The following values of work function and density of states near the Fermi level were computed for 8 single layers that contain selenium. All calculations were performed with LDA in GPAW 26.7.0. Before the values were computed, the structures were relaxed with PBE.

| crystal | work function (eV) | DOS within 0.2 eV of the Fermi level (states/eV per atom) |
|---|---|---|
| CuSe | 5.9 | 0.738 |
| V3GeSe8 | 5.7 | 0.671 |
| TaNbMo2Se8 | 5.7 | 0.619 |
| TaWSe4 | 5.6 | 0.550 |
| ReMoSe4 | 4.6 | 0.482 |
| Ti2WSn2Se10 | 5.7 | 0.417 |
| SnTeSe | 5.3 | 0.279 |
| HfSnSe3S | 6.1 | 0.211 |

The largest work function in the table is found for HfSnSe3S, at 6.1 eV, and the smallest work function for ReMoSe4, at 4.6 eV. When the density of states near the Fermi level is compared with the work function, no consistent pattern is found for these crystals.